We calculate the outward shift of the neighbours and maximum shift of a host atom of 9 tin vacancies with r2SCAN, using VASP, and collect the results in the table below.

| crystal | crystal structure | defect | mean outward shift of neighbours (Å) | max. shift of a host atom (Å) |
|---|---|---|---|---|
| ZrPdSn | half-Heusler | Sn vacancy, cell of 23 atoms | 0.03 | 0.03 |
| PtSn2 | fluorite | Sn vacancy, cell of 23 atoms | 0.09 | 0.15 |
| Si2GeSnC2 | I-4m2 | Sn vacancy, cell of 29 atoms | 0.16 | 0.16 |
| Sn4PbTe5 | I4/mmm | Sn vacancy (site 1 of 2), cell of 29 atoms | 0.03 | 0.18 |
| BeCdSn2As4 | I-42m | Sn vacancy, cell of 31 atoms | -0.20 | 0.21 |
| InNi3Sn2 | P6/mmm | Sn vacancy, cell of 35 atoms | 0.04 | 0.25 |
| CdSnAs2 | P-4m2 | Sn vacancy, cell of 31 atoms | -0.40 | 0.42 |
| Si3Sn | R3m | Sn vacancy, cell of 27 atoms | -0.49 | 0.68 |
| Si2Sn3 | Cm | Sn vacancy (site 3 of 6), cell of 29 atoms | -0.64 | 2.22 |

- Of all entries, the Sn vacancy in Si2GeSnC2 shows the largest outward shift of the neighbours (0.16 Å) and the Sn vacancy in Si2Sn3 the smallest (-0.64 Å).
- Sort the table by maximum shift of a host atom, and the outward shift of the neighbours mostly decreases along it.
- The tendency breaks for the Sn vacancy in Si2GeSnC2 and the Sn vacancy in ZrPdSn. With 0.16 Å against 0.03 Å, the maximum shift of a host atom of the Sn vacancy in Si2GeSnC2 is larger, yet its outward shift of the neighbours (0.16 Å) is larger than that of the Sn vacancy in ZrPdSn (0.03 Å).
- The mean outward shift of the neighbours is -0.32 Å for the 3 crystals that contain silicon and -0.07 Å for the rest.